# Crystals of space group Imma compared by density of states near the Fermi level and mean nearest-neighbour distance

None of the values in this table are measured. The density of states near the Fermi level and mean nearest-neighbour distance of these 13 crystals of space group Imma come from PBEsol calculations carried out in VASP 6.6.1.

```
crystal  DOS within 0.2 eV of the Fermi level (states/eV per atom)  mean nearest-neighbour distance (Å)
Mg3SiO                                                         0.1                                2.242
Ge4C                                                           0.2                                2.259
Cd3SiO                                                         0.2                                2.417
MgZnCu                                                         0.2                                2.631
SrCuPt                                                         0.3                                2.820
MgZnPt                                                         0.3                                2.648
ZnInPt                                                         0.3                                2.720
Sn2C                                                           0.4                                2.075
Pb2C                                                           0.4                                2.236
VMoN                                                           0.5                                2.000
TiMoN                                                          0.6                                2.024
SrPtRu                                                         0.7                                2.779
CeFeRu                                                         1.4                                2.607
```

The density of states near the Fermi level runs from 0.1 states/eV per atom for Mg3SiO up to 1.4 states/eV per atom for CeFeRu. Sorting the table by density of states near the Fermi level does not put the mean nearest-neighbour distance in any recognisable order.